Density of states near the Fermi level and maximum shift of a host atom of point defects in crystals that contain platinum from calculation

For 8 point defects in crystals that contain platinum, the density of states near the Fermi level and maximum shift of a host atom given below were calculated with PBE using VASP.

```
crystal	crystal structure	defect	DOS within 0.4 eV of the Fermi level (states/eV per atom)	max. shift of a host atom (Å)
Li2PtOsO6	R-3	Pt vacancy, cell of 39 atoms	0.330	1.343
BaPtP	P2_13	C interstitial, cell of 25 atoms	0.399	0.636
KYPt2P2	Pmm2	K vacancy, cell of 23 atoms	0.458	0.212
NiPtIr2Si4	Pm	Ir vacancy (site 2 of 2), cell of 31 atoms	0.261	0.125
NaPt3B	P6/mmm	B vacancy, cell of 29 atoms	0.367	0.114
InPt6Sb	P4/mmm	In vacancy, cell of 31 atoms	0.529	0.110
Zr2TiPtSi4	Pm	Ti-on-Zr antisite (site 2 of 2), cell of 32 atoms	0.561	0.093
LiIn2Pt	Heusler	Li-on-In antisite, cell of 32 atoms	0.268	0.086
```

Sorting the crystals by maximum shift of a host atom gives no clear pattern in their density of states near the Fermi level. Of all entries, the Ti-on-Zr antisite in Zr2TiPtSi4 has the highest density of states near the Fermi level (0.561 states/eV per atom) and the Ir vacancy in NiPtIr2Si4 has the lowest (0.261 states/eV per atom).